**Films with (001) faces that contain oxygen: band gap and surface energy**

For 17 films with (001) faces that contain oxygen, the band gap and surface energy were calculated with PBE, using VASP, and the results are collected in the table.

| crystal | crystal structure | film | band gap (eV) | surface energy (J/m²) |
|---|---|---|---|---|
| NaVO3(001) | C2/c | 5.6 Å | 3.14 | 0.33 |
| MnO(001) | rock salt | 8.9 Å | 0.00 | 0.51 |
| CdO(001) | rock salt | 4.8 Å | 0.00 | 0.54 |
| NiO(001) | rock salt | 4.2 Å | 0.00 | 0.55 |
| Ba2MnO3(001) | C2/c | 19.0 Å | 0.58 | 0.62 |
| NaTmO2(001) | I4_1/amd | 5.1 Å | 0.36 | 0.68 |
| MgZnO2(001) | I4_1/amd | 8.6 Å | 1.28 | 0.71 |
| NaLuO2(001) | I4_1/amd | 7.5 Å | 2.83 | 0.81 |
| TiWO4(001) | P2_1/c | 5.0 Å | 0.39 | 0.86 |
| TiNbO4(001) | P2_1/c | 5.1 Å | 0.15 | 0.88 |
| VO2(001) | rutile | 5.7 Å | 0.00 | 0.98 |
| CrO2(001) | P4_2/mnm | 5.8 Å | 0.69 | 1.11 |
| MgWO4(001) | P2/c | 7.5 Å | 2.80 | 1.13 |
| TaMoO4(001) | P2_1/c | 5.0 Å | 0.00 | 1.23 |
| TaNO(001) | P2_1/c | 5.1 Å | 1.82 | 1.32 |
| SnO2(001) | I4_1/amd | 15.6 Å | 0.00 | 1.39 |
| Ti2O3(001) | Pnma | 8.2 Å | 0.00 | 1.68 |

In these data the band gap does not follow the surface energy in any evident way. The highest surface energy in this set belongs to Ti2O3(001) (1.68 J/m²) and the lowest to NaVO3(001) (0.33 J/m²). Close agreement in surface energy between CrO2(001) and MgWO4(001), at 1.11 J/m² and 1.13 J/m², is not matched in band gap, which comes to 0.69 eV and 2.80 eV respectively. If only the 3 crystals that contain sodium are taken, the mean surface energy is 0.61 J/m². For the crystals that remain it is 0.96 J/m².